**Films with (110) faces: calculated mean nearest-neighbour distance and surface energy**

For 12 films with (110) faces, the mean nearest-neighbour distance and surface energy listed in the table are results of calculations carried out with SevenNet at the SevenNet-0+D3(BJ) level.

| crystal | crystal structure | film | mean nearest-neighbour distance (Å) | surface energy (J/m²) |
|---|---|---|---|---|
| SrB6(110) | Pm-3m | 14.8 Å | 1.88 | 2.6 |
| YScN2(110) | P4/mmm | 7.0 Å | 2.28 | 1.4 |
| Y2Si2O7(110) | C2/m | 5.4 Å | 1.74 | 1.3 |
| ZrNF(110) | half-Heusler | 5.5 Å | 2.18 | 1.3 |
| AlAs(110) | zinc blende | 10.1 Å | 2.43 | 0.9 |
| Ta2O5(110) | Cmmm | 11.1 Å | 1.92 | 0.8 |
| CdSe(110) | zinc blende | 6.4 Å | 2.62 | 0.5 |
| GaCuTe2(110) | I-42d | 6.4 Å | 2.56 | 0.5 |
| CsF(110) | rock salt | 6.3 Å | 2.97 | 0.4 |
| RbI(110) | CsCl type | 15.4 Å | 3.78 | 0.2 |
| Cs3I2Br(110) | P4/mmm | 9.4 Å | 3.82 | 0.2 |
| Cs2TiBr2Cl4(110) | Imm2 | 12.0 Å | 2.68 | 0.1 |

On the whole, the mean nearest-neighbour distance and the surface energy move in opposite directions: where the mean nearest-neighbour distance is larger, the surface energy is usually lower. A counterexample is provided by YScN2(110), whose mean nearest-neighbour distance is larger than that of Ta2O5(110) (2.28 Å against 1.92 Å) while its surface energy is higher (1.4 J/m² against 0.8 J/m²).